Data on change in volume per atom and distance to the site's neighbours for point defects in crystals that contain aluminium

The table lists change in volume per atom and distance to the site's neighbours for 17 point defects in crystals that contain aluminium, calculated with HISS in the unnamed code.

| crystal | crystal structure | defect | change in volume (%) | mean distance to neighbours (Å) |
|---|---|---|---|---|
| AlAgO2 | Pna2_1 | Zn-doped, cell of 32 atoms | 0.61 | 1.95 |
| YAlO3 | Pnma | Ga-doped, cell of 40 atoms | 1.01 | 1.95 |
| AlGaPN | Pmn2_1 | 12.5% Mn | -0.28 | 2.02 |
| AlN | wurtzite | Li-doped, cell of 72 atoms | 0.58 | 2.06 |
| Ta4AlC3 | P6_3/mmc | 12.5% Ti | -1.41 | 2.18 |
| ZnAl2O4 | spinel | Se-doped, cell of 28 atoms | 6.07 | 2.30 |
| CaAl8Au4Si | P4mm | Pt-doped, cell of 28 atoms | -0.55 | 2.50 |
| Nb2Al3Cu | P6_3/mmc | 8.33% Pd | 0.30 | 2.50 |
| AlCo | CsCl type | Pb-doped, cell of 32 atoms | 3.03 | 2.51 |
| TiAlCu2 | Heusler | Cd-doped, cell of 32 atoms | 1.10 | 2.66 |
| AlNi | CsCl type | Sc-doped, cell of 32 atoms | 4.09 | 2.68 |
| Al5Mo | P6_322 | Mn-doped, cell of 36 atoms | -1.10 | 2.73 |
| Al | I4/mmm | 1.56% Ru | -0.90 | 2.74 |
| Ti2AlN | P6_3/mmc | 25% Si | -1.63 | 2.79 |
| TiAl3 | I4/mmm | 4.17% Hg | 1.08 | 2.80 |
| AlPd | P2_13 | Au-doped, cell of 32 atoms | 0.61 | 2.81 |
| TaAl4Ir5 | P4/mmm | Nb-doped, cell of 40 atoms | 0.01 | 2.86 |

In this set, the distance to the site's neighbours shows no clear dependence on the change in volume per atom. Mean distance to the site's neighbours: 2.07 Å for the 3 crystals that contain oxygen, 2.56 Å for the rest.